### Calculated minimum direct gap, electron affinity and ionisation energy of films with (100) faces that contain phosphorus

The table below lists the minimum direct gap, electron affinity and ionisation energy of 8 films with (100) faces that contain phosphorus, which we calculate with HSE06@PBE in GPAW. A relaxation with PBE provides the crystal structures used here.

```
crystal         crystal structure                    film  minimum direct gap (eV)  electron affinity (eV)  ionisation energy (eV)
Ga2InAsP2(100)                  –  8 Å, As at the surface                    2.021                    3.60                     5.5
Li3PS4(100)                 I-42m                  14.0 Å                    3.139                    3.40                     6.5
Ga6AsP5(100)                   C2                  11.8 Å                    1.762                    3.92                     5.7
Al2GaP3(100)                I-4m2                   5.8 Å                    1.357                    4.87                     6.0
Ga4InP5(100)                 Imm2                   7.9 Å                    1.973                    3.81                     5.8
Al2InP3(100)               Cmc2_1                  12.0 Å                    2.856                    3.67                     6.2
In3AsP2(100)                I-4m2                   6.4 Å                    1.568                    4.27                     5.5
LiBeP(100)                 P4/nmm                   3.6 Å                    2.496                    2.03                     4.5
```

In most cases, a crystal with a larger electron affinity has a smaller minimum direct gap. Li3PS4(100) and LiBeP(100) go against this tendency: Li3PS4(100) has the larger electron affinity (3.40 eV against 2.03 eV), yet its minimum direct gap is larger (3.139 eV against 2.496 eV). The electron affinity ranges from 2.03 eV for LiBeP(100) to 4.87 eV for Al2GaP3(100).